Computed formation energy, bulk modulus and density, crystals of space group Imm2

This data set lists the formation energy, bulk modulus and density of 11 crystals of space group Imm2. All values were calculated with PBEsol in the unnamed code.

| crystal | formation energy (eV/atom) | bulk modulus (GPa) | density (g/cm³) |
|---|---|---|---|
| AlGa4Bi5 | 0.067 | 42.10 | 7.053 |
| GaIn2Sb2As | −0.105 | 48.67 | 5.644 |
| TaNbSb2 | −0.112 | 142.69 | 10.388 |
| Ga2In3N5 | −0.191 | 153.25 | 6.706 |
| ScAu7Pt | −0.301 | 171.04 | 17.644 |
| Ga2InAsP2 | −0.302 | 72.97 | 4.801 |
| Zn4CdTe4Se | −0.439 | 50.63 | 5.737 |
| TaNbAsP | −0.867 | 196.20 | 9.674 |
| Nb2AsP | −0.925 | 189.50 | 7.410 |
| TaNb3N4 | −1.305 | 347.17 | 10.255 |
| Ta2NbWO8 | −2.463 | 270.39 | 9.213 |

Of the crystals listed, AlGa4Bi5 has the lowest bulk modulus (42.10 GPa) and TaNb3N4 the highest (347.17 GPa). As a rule, though not without exception, a higher bulk modulus is accompanied by a lower formation energy in this set. The trend does not hold for Ga2In3N5 and Zn4CdTe4Se. Although Ga2In3N5 has the higher bulk modulus of the two (153.25 GPa versus 50.63 GPa), its formation energy of −0.191 eV/atom is higher than that of Zn4CdTe4Se (−0.439 eV/atom).